We calculated the outward shift of the neighbours and density of states near the Fermi level of 12 tin vacancies with r2SCAN, using the unnamed plane-wave code. The results are summarized in the table.

```
crystal,crystal structure,defect,mean outward shift of neighbours (Å),DOS within 0.4 eV of the Fermi level (states/eV per atom)
Zr5CuSn3,P6_3/mcm,"Sn vacancy, cell of 35 atoms",0.0,0.82
Mg3Sn,P6_3/mmc,"Sn vacancy, cell of 23 atoms",0.0,0.39
WSnO4,I4_1md,"Sn vacancy, cell of 23 atoms",0.1,0.37
CuAu5Sn6,P-3m1,"Sn vacancy (site 1 of 3), cell of 35 atoms",0.0,0.34
Ag4SnBi,F-43m,"Sn vacancy, cell of 23 atoms",-0.1,0.34
Sn4S5,I4/m,"Sn vacancy, cell of 35 atoms",0.2,0.32
Sn,diamond,"Sn vacancy, cell of 31 atoms",-0.5,0.30
Cu5AgSn2,Pmm2,"Sn vacancy (site 1 of 2), cell of 31 atoms",-0.1,0.27
Si5GeSnPb,Cm,"Sn vacancy, cell of 31 atoms",-0.5,0.23
Ge3Sn,P3m1,"Sn vacancy, cell of 35 atoms",-0.4,0.19
Si3Sn,C2,"Sn vacancy, cell of 31 atoms",-0.7,0.16
Si2Ge7Sn,R3m,"Sn vacancy, cell of 39 atoms",-0.4,0.16
```

- Crystals with a larger outward shift of the neighbours tend to have a higher density of states near the Fermi level as well.
- Compare the Sn vacancy in Sn4S5 with the Sn vacancy in Zr5CuSn3: the outward shift of the neighbours is 0.2 Å for the Sn vacancy in Sn4S5 and 0.0 Å for the Sn vacancy in Zr5CuSn3, so the Sn vacancy in Sn4S5 has the larger outward shift of the neighbours. Its density of states near the Fermi level, however, is lower, 0.32 states/eV per atom against 0.82 states/eV per atom.
- A further case is the Sn vacancy in Ge3Sn compared with the Sn vacancy in Sn. Although the Sn vacancy in Ge3Sn has the larger outward shift of the neighbours (-0.4 Å versus -0.5 Å), its density of states near the Fermi level is lower, at 0.19 states/eV per atom versus 0.30 states/eV per atom.
- The mean density of states near the Fermi level is 0.48 states/eV per atom among the 3 crystals that contain copper and 0.27 states/eV per atom among those that do not.